Calculated values (PBEsol, Quantum ESPRESSO 7.5) of the volume per atom and band gap for 8 crystals that contain potassium follow. No calculation lies behind the mean atomic mass. The formula fixes it.

| crystal | mean atomic mass (u) | volume per atom (Å³) | band gap (eV) |
|---|---|---|---|
| K5AgSe3 (P-62m) | 60.03 | 35.6 | 1.052 |
| KLiNb2Se6 (R32) | 70.57 | 23.5 | 0.000 |
| K4I3F (Pm-3m) | 69.51 | 38.9 | 3.780 |
| KLaZr2O6 (P4/mmm) | 45.64 | 13.9 | 3.021 |
| KVF3 (cubic perovskite) | 29.41 | 13.8 | 0.507 |
| KCrF3 (I4/mcm) | 29.62 | 14.0 | 0.000 |
| K3LiO2 (Pn-3m) | 26.04 | 18.8 | 1.638 |
| CsKNaYCl6 (F-43m) | 49.66 | 29.7 | 5.033 |

- On the whole, sorting by mean atomic mass also sorts by volume per atom, with some departures.
- KLiNb2Se6 and K5AgSe3 do not fit. The mean atomic mass is higher for KLiNb2Se6 (70.57 u against 60.03 u), while the volume per atom of KLiNb2Se6 is smaller (23.5 Å³ against 35.6 Å³).
- Compare KLiNb2Se6 and K4I3F: mean atomic mass 70.57 u and 69.51 u, volume per atom 23.5 Å³ and 38.9 Å³. Similar in one, clearly apart in the other.
- The largest volume per atom in the table belongs to K4I3F (38.9 Å³), the smallest to KVF3 (13.8 Å³).

Some of these crystals exist only on paper. Calculations of this kind cannot tell which ones can be made.